# Crystals of space group Pmmn that contain silver: calculated lattice parameter b and volume per atom

The table below lists the lattice parameter b and volume per atom of 6 crystals of space group Pmmn that contain silver, calculated with LDA in SIESTA 5.4.2.

| crystal | b (Å) | volume per atom (Å³) |
|---|---|---|
| CuAg | 4.4059 | 13.7 |
| AgPd | 4.5528 | 15.1 |
| AgPt | 4.6719 | 15.4 |
| AlAg3 | 5.6126 | 15.8 |
| AgAu | 4.7173 | 16.5 |
| Ag3Sn | 5.8896 | 17.7 |

The largest volume per atom in the table belongs to Ag3Sn, at 17.7 Å³, and the smallest to CuAg, at 13.7 Å³. The lattice parameter b and the volume per atom broadly move together: crystals with a larger lattice parameter b mostly show a larger volume per atom. The tendency does not hold for AlAg3 and AgAu. The lattice parameter b is 5.6126 Å for AlAg3 and 4.7173 Å for AgAu, while the volume per atom is 15.8 Å³ and 16.5 Å³ respectively, so the volume per atom of AlAg3 is smaller.